Calculations with BLYP in VASP yield the maximum zone-centre phonon frequency without LO shift, minimum direct gap, mean nearest-neighbour distance and density of 10 crystals of two elements, which the table collects.

```
crystal     structure  max. phonon at Γ, no LO shift (cm⁻¹)  minimum direct gap (eV)  mean nearest-neighbour distance (Å)  density (g/cm³)
Li2O     antifluorite                                 512.0                      5.5                                2.013            1.975
LiCl        rock salt                                 117.6                      6.2                                2.612            1.975
AlP          wurtzite                                 412.4                      2.4                                2.407            2.234
BP           wurtzite                                 770.8                      2.9                                1.984            2.861
AlN          wurtzite                                 708.8                      4.2                                1.913            3.143
SiGe             Pmma                                 437.8                      0.6                                2.448            3.603
ZnS       zinc blende                                 239.2                      1.8                                2.400            3.802
GaP          wurtzite                                 337.1                      1.1                                2.423            3.803
AlSb         wurtzite                                 298.3                      0.9                                2.739            3.891
AlSb      zinc blende                                 290.4                      0.9                                2.742            3.891
```

The maximum zone-centre phonon frequency without LO shift and the mean nearest-neighbour distance mostly move in opposite directions: crystals with a higher maximum zone-centre phonon frequency without LO shift usually show a smaller mean nearest-neighbour distance. Compare SiGe and ZnS: the first has the higher maximum zone-centre phonon frequency without LO shift, 437.8 cm⁻¹ against 239.2 cm⁻¹, but its mean nearest-neighbour distance is larger, 2.448 Å against 2.400 Å.

For BP 1.984 Å, AlP 2.407 Å, GaP 2.423 Å, the mean nearest-neighbour distance increases each time the changing element is replaced by the one below it in the group. Of the crystals in the table, AlSb (zinc blende) has the largest mean nearest-neighbour distance, 2.742 Å, and AlN the smallest mean nearest-neighbour distance, 1.913 Å.

The volumes obtained with BLYP are typically a little larger than measured values, and the densities are correspondingly a little too low.